### Summary of surface energy and mean nearest-neighbour distance across films that contain silver

Below are surface energy and mean nearest-neighbour distance of 10 films that contain silver. All values come from PBEsol calculations run in VASP.

| crystal | crystal structure | film | surface energy (J/m²) | mean nearest-neighbour distance (Å) |
|---|---|---|---|---|
| In4NiAg(100) | I422 | 10.0 Å | 0.68 | 2.6547 |
| InAgO2(11-20) | R-3m | 6.6 Å | 0.92 | 2.0578 |
| MgAg2(001) | Cmcm | 7.1 Å | 0.93 | 2.8262 |
| Ag2O3(010) | Fdd2 | 6.4 Å | 1.13 | 1.9585 |
| NiAg3(111) | Cu3Au type | 9.0 Å | 1.18 | 2.6979 |
| MgAl2AgAu2(10-10) | P-3m1 | 3.9 Å | 1.27 | 2.5867 |
| NiAg(11-20) | WC type | 6.7 Å | 1.39 | 2.4600 |
| CoAg(10-10) | R-3m | 3.9 Å | 1.51 | 2.4514 |
| CoAgO2(11-20) | R-3m | 8.5 Å | 1.53 | 1.9090 |
| AgPt(11-20) | R-3m | 8.3 Å | 1.86 | 2.6916 |

In this set, the mean nearest-neighbour distance does not follow the surface energy in any clear way.